Calculated work function and surface energy of films with (111) faces

The table below lists the calculated work function and surface energy of 9 films with (111) faces. All values were obtained with PBEsol in GPAW 26.7.0.

```
crystal     crystal structure    film  work function (eV)  surface energy (J/m²)
Co3Pt(111)         Cu3Au type   8.3 Å                 5.3                  2.216
Rh(111)                   fcc  15.3 Å                 5.3                  2.367
Ru(111)                   fcc  10.9 Å                 5.1                  2.773
NbCo3(111)         Cu3Au type  10.3 Å                 5.0                  3.003
Pd3Sn(111)         Cu3Au type   9.2 Å                 4.8                  1.419
InAg3(111)         Cu3Au type   7.2 Å                 4.5                  0.846
LuPd3(111)         Cu3Au type   9.3 Å                 4.3                  1.692
Zr3Cd(111)         Cu3Au type   5.1 Å                 4.0                  1.698
Sn(111)                   fcc  13.7 Å                 3.9                  0.383
```

- Crystals with a larger work function tend to have a higher surface energy as well.
- An exception is Co3Pt(111): its work function is larger than that of NbCo3(111) (5.3 eV against 5.0 eV), yet its surface energy is lower (2.216 J/m² against 3.003 J/m²).
- The values of the surface energy span from 0.383 J/m², found for Sn(111), to 3.003 J/m², found for NbCo3(111).